The following 15 crystals that contain cadmium were calculated with WC. The program was SIESTA 5.4.2. The table shows their density, elastic constant C44, Young's modulus and Poisson's ratio.

| crystal | structure | density (g/cm³) | C44 (GPa) | Young's modulus (GPa) | Poisson's ratio |
|---|---|---|---|---|---|
| ZnCd3S4 | P-43m | 4.690 | 29.4 | 56 | 0.363 |
| Cd3PbTe4 | P-43m | 5.938 | 1.9 | 9 | 0.465 |
| CdS | wurtzite | 4.900 | 15.1 | 46 | 0.389 |
| CdSe | rock salt | 7.148 | 22.6 | 85 | 0.321 |
| ZnCd3Se4 | P-43m | 5.537 | 25.1 | 48 | 0.363 |
| CdPb2Te3 | P-3m1 | 7.989 | 26.1 | 52 | 0.318 |
| ZnCd3Te4 | P-43m | 5.759 | 17.9 | 36 | 0.366 |
| CdS | rock salt | 6.108 | 29.2 | 101 | 0.313 |
| CdTe | zinc blende | 5.792 | 18.4 | 36 | 0.367 |
| CdHgSeS | P3m1 | 6.436 | 10.6 | 35 | 0.401 |
| CdSe | zinc blende | 5.704 | 20.8 | 40 | 0.376 |
| Cd2PbSe2S | P-3m1 | 7.279 | 40.1 | 81 | 0.308 |
| Cd3TeS2 | I-4m2 | 5.258 | 17.6 | 39 | 0.380 |
| MgCdO2 | P-4m2 | 4.952 | 45.6 | 73 | 0.388 |
| Zn3CdSeS3 | P3m1 | 4.646 | 16.8 | 62 | 0.349 |

At the top of the range lies Cd3PbTe4, with a Poisson's ratio of 0.465. At the bottom lies Cd2PbSe2S, with 0.308. The Young's modulus and the Poisson's ratio tend to move in opposite directions. Where the Young's modulus is higher, the Poisson's ratio is mostly lower. Compare MgCdO2 and ZnCd3Se4. The Young's modulus of MgCdO2 is higher, at 73 GPa against 48 GPa. Yet its Poisson's ratio is higher: 0.388 against 0.363.